Here is what I got for 11 crystals of space group P31m. The table lists their minimum optical phonon frequency, elastic constant C44 and lattice parameter a, all calculated with PET-OMat-S in UPET.

```
crystal      min. optical phonon at Γ (cm⁻¹)  C44 (GPa)  a (Å)
Si5SnC6                               189.48      134.7   5.50
Si5PbC6                               163.31      130.8   5.53
Al6AsP2N3                             137.92       50.8   6.07
Ga6AsN5                               112.82       72.9   5.82
Y3AlIn2N6                             110.65       51.6   6.33
ScIn5N6                                94.72       51.8   6.19
Ga3InSb2N6                             76.00        1.0   5.71
AlGa2In3P6                             64.18       32.2   7.01
AlGa2In3As6                            46.62       25.6   7.30
Zn6Te3SeS2                             45.45       18.4   7.19
AlGa2In3Sb6                            33.13       18.1   7.87
```

Crystals with a higher elastic constant C44 mostly have a higher minimum optical phonon frequency as well, though not in every case. One case that doesn't fit is ScIn5N6 compared with Al6AsP2N3. The elastic constant C44 of ScIn5N6 is 51.8 GPa and that of Al6AsP2N3 is 50.8 GPa, but the minimum optical phonon frequency of ScIn5N6 (94.72 cm⁻¹) is lower than the 137.92 cm⁻¹ of Al6AsP2N3.

Averaged over the 6 crystals that contain indium, the elastic constant C44 is 30.1 GPa. For the rest it is 81.5 GPa. The elastic constant C44 ranges from 1.0 GPa for Ga3InSb2N6 up to 134.7 GPa for Si5SnC6. Going down the group (AlGa2In3P6 32.2 GPa, AlGa2In3As6 25.6 GPa, AlGa2In3Sb6 18.1 GPa), the elastic constant C44 falls at every step.